Net spin moment per atom and Fermi velocity for a set of crystals that contain copper

This table gives net spin moment per atom and Fermi velocity for 18 crystals that contain copper. None of these values are measured. They come from WC calculations carried out in FLEUR. All structures used here were first relaxed with PBEsol. Unlike the other columns, the mean atomic mass follows from the chemical formula and needs no calculation.

```
crystal   structure  mean atomic mass (u)  net moment per atom (μB)  mean Fermi velocity (×10⁵ m/s)
CoCuAgSn      F-43m                 87.26                     0.134                             4.6
CoCu3         P-6m2                 62.39                     0.373                             4.4
CoCu3          R-3m                 62.39                     0.368                             4.2
CuAg2Rh      P4/mmm                 95.55                     0.103                             3.8
CoCuPt         P3m1                105.85                     0.629                             3.7
AlCoCu2        R-3m                 53.25                     0.408                             3.7
NiCu        WC type                 61.12                     0.000                             3.5
InCoCu2        P4mm                 75.21                     0.141                             3.4
CoCu         P4/nmm                 61.24                     0.743                             3.4
Co2NiCu         R3m                 60.03                     0.906                             3.3
CoCu      CsCl type                 61.24                     0.733                             3.3
InFeCuMo       P4mm                 82.54                     0.526                             2.9
CoCuAg2        Pmm2                 84.55                     0.402                             2.7
VCuSeS         Pmm2                 56.38                     0.500                             2.6
NiCu           P3m1                 61.12                     0.203                             2.5
CoCuRu2        Pmm2                 81.15                     0.393                             2.5
NiCu         P4/nmm                 61.12                     0.176                             2.3
AlCoNiCu      I-4m2                 52.04                     0.224                             1.8
```

Sorting the table by net spin moment per atom does not bring the Fermi velocity into any recognizable order. The net spin moment per atom is largest for Co2NiCu (0.906 μB) and smallest for NiCu (WC type) (0.000 μB).